# Crystals of space group P4mm: calculated elastic constant C12 and basal-plane phonon-limited resistivity at 300 K

The table below lists the elastic constant C12 and basal-plane phonon-limited resistivity at 300 K of 9 crystals of space group P4mm. All values were calculated with PBEsol in the unnamed code.

```
crystal,C12 (GPa),basal-plane phonon-limited resistivity at 300 K (μΩ cm)
Al3NiCuIr,140,9.0
Al3CoNiRu,143,9.6
Al3NiIrRu,144,7.9
Ta2Si3Ge,154,9.5
Al3NiPtRh,155,13.4
PtRhIr2,160,6.4
HfTiCN,170,16.1
HfAlCoRh,179,22.0
Ta2CuRu,202,20.6
```

- Among these crystals, the elastic constant C12 is highest for Ta2CuRu and lowest for Al3NiCuIr, with values of 202 GPa and 140 GPa respectively.
- When we compare basal-plane phonon-limited resistivity at 300 K and elastic constant C12, we find that the two tend to rise together: a higher basal-plane phonon-limited resistivity at 300 K mostly goes with a higher elastic constant C12.
- The tendency does not hold for every pair. Compare Al3CoNiRu and PtRhIr2: Al3CoNiRu has the higher basal-plane phonon-limited resistivity at 300 K (9.6 μΩ cm against 6.4 μΩ cm), while its elastic constant C12 is lower (143 GPa against 160 GPa).
- Of the crystals in the table, 4 contain nickel. Their mean elastic constant C12 is 146 GPa, whereas the remaining crystals have a mean of 173 GPa.

Not every crystal in this list is known to be makeable. Calculations of this kind cannot decide that, and some of these crystals exist only on paper.